## Mean nearest-neighbour distance, electron affinity and band gap for a set of sheets that contain iodine

The table below lists the mean nearest-neighbour distance, electron affinity and band gap of 6 sheets that contain iodine, all calculated with PBE in GPAW.

| crystal | mean nearest-neighbour distance (Å) | electron affinity (eV) | band gap (eV) |
|---|---|---|---|
| Mg3CdI8 | 2.9598 | 4.0 | 2.461 |
| GaI3 | 2.8204 | 4.8 | 1.421 |
| MgCdI4 | 2.9698 | 4.1 | 2.325 |
| ZnHgI4 | 2.6244 | 4.2 | 2.051 |
| MgCd3I8 | 2.9887 | 4.0 | 2.422 |
| In2TlI3 | 3.2656 | 2.7 | 2.254 |

Of all the entries, GaI3 shows the largest electron affinity (4.8 eV) and In2TlI3 the smallest (2.7 eV). As a rough rule in this table, the electron affinity is smaller for crystals whose mean nearest-neighbour distance is larger, although not every pair follows it. One pair that goes against the trend is GaI3 and ZnHgI4. The mean nearest-neighbour distance is 2.8204 Å for GaI3 and 2.6244 Å for ZnHgI4, while the electron affinity is 4.8 eV and 4.2 eV, so the electron affinity of GaI3 is larger despite its larger mean nearest-neighbour distance.